For 7 sheets that contain sulfur we calculated the mean nearest-neighbour distance, layer spacing and minimum direct gap with rev-vdW-DF2, using VASP. The results are collected in the table below.

\begin{tabular}{lrrrr}
\hline
crystal & form & mean nearest-neighbour distance (Å) & layer spacing (Å) & minimum direct gap (eV) \\
\hline
SnS2 & 3 layers & 2.593 & 5.866 & 1.61 \\
GeSnSeS & 4 layers & 2.568 & 5.473 & 0.86 \\
GeSnS2 & 3 layers & 2.507 & 5.453 & 0.98 \\
W2MoSe2S4 & 2 layers & 2.438 & 6.316 & 1.63 \\
PtSnS4 & 2 layers & 2.436 & 5.569 & 1.22 \\
W2SeS3 & 3 layers & 2.435 & 6.310 & 1.18 \\
WS2 & parallel, S over S & 2.415 & 6.807 & 1.88 \\
\hline
\end{tabular}

The layer spacing and the minimum direct gap broadly increase together across the table. GeSnSeS and GeSnS2 depart from this pattern: with 5.473 Å against 5.453 Å, GeSnSeS has the larger layer spacing, yet its minimum direct gap of 0.86 eV is smaller than the 0.98 eV found for GeSnS2. The 4 crystals that contain tin have a mean minimum direct gap of 1.17 eV, compared with 1.56 eV for the remainder.